## How crystals that contain zinc compare in band gap, mean nearest-neighbour distance, formation energy and density

For 8 crystals that contain zinc, we calculated the band gap, mean nearest-neighbour distance, formation energy and density. The calculations used PBEsol and were carried out in CP2K 2026.2.

\begin{tabular}{lrrrrr}
\hline
crystal & structure & band gap (eV) & mean nearest-neighbour distance (Å) & formation energy (eV/atom) & density (g/cm³) \\
\hline
ZnGa2SiN4 & I-42m & 2.39 & 1.85 & -0.7727 & 5.5 \\
Zn2SeO & P-4m2 & 0.26 & 2.18 & -0.9262 & 5.7 \\
Zn2CdHgSe4 & R3m & 0.00 & 2.53 & -0.4912 & 6.1 \\
ZnCdO2 & Pmc2\_1 & 0.00 & 2.03 & -1.2320 & 6.2 \\
Zn4SnSe5 & R-3m & 0.00 & 2.68 & -0.4041 & 6.4 \\
ZnPbS2 & R-3m & 0.00 & 2.67 & -0.4936 & 6.7 \\
ZnPbSe2 & R-3m & 0.00 & 2.79 & -0.4200 & 7.6 \\
Li6Zn2Pt6GeSn & Fmm2 & 0.00 & 2.61 & -0.4213 & 11.0 \\
\hline
\end{tabular}

Look down the table, and a pattern appears. A higher formation energy generally goes with a larger mean nearest-neighbour distance. The tendency does not hold for ZnGa2SiN4 and Zn2SeO. Of the two, ZnGa2SiN4 has the higher formation energy, at -0.7727 eV/atom compared with -0.9262 eV/atom. But its mean nearest-neighbour distance of 1.85 Å is smaller than the 2.18 Å of Zn2SeO.